**Calculated maximum atomic orbital moment and maximum atomic spin moment of point defects in crystals that contain sulfur**

The table below lists maximum atomic orbital moment and maximum atomic spin moment for 10 point defects in crystals that contain sulfur. All values were calculated at the PBEsol+SOC level with VASP. Geometry relaxation had been carried out with r2SCAN and was not repeated here.

\begin{tabular}{lrrrr}
\hline
crystal & crystal structure & defect & max. orbital moment of an atom (μB) & max. spin moment of an atom (μB) \\
\hline
BeS & zinc blende & Si-doped, cell of 54 atoms & 0.004 & 0.398 \\
Cu2AgPS4 & I-42m & Mn-doped, cell of 32 atoms & 0.031 & 3.547 \\
ZnS & P6\_3mc & Ni-doped, cell of 32 atoms & 0.266 & 1.204 \\
CuCSN & R3m & 25\% Co & 0.167 & 1.615 \\
CdS & zinc blende & Fe-doped, cell of 32 atoms & 0.097 & 3.306 \\
Mg2AlAgS4 & I-42m & Cu-doped, cell of 40 atoms & 0.071 & 0.290 \\
Cu2ZnSnS4 & I-4 & Ni-doped, cell of 40 atoms & 0.086 & 0.969 \\
AlAgS2 & I-42d & Ti-doped, cell of 32 atoms & 0.031 & 0.803 \\
NbTl3S4 & I-43m & 8.33\% Hg & 0.001 & 0.271 \\
ZrP2S6 & P4\_2/m & Pb-doped, cell of 36 atoms & 0.001 & 0.254 \\
\hline
\end{tabular}

In general, the maximum atomic spin moment is larger where the maximum atomic orbital moment is larger. The relation is a tendency, not a rule. Ni-doped ZnS and Mn-doped Cu2AgPS4 do not follow this tendency. Ni-doped ZnS has the larger maximum atomic orbital moment (0.266 μB against 0.031 μB), but its maximum atomic spin moment (1.204 μB) is smaller than that of Mn-doped Cu2AgPS4 (3.547 μB).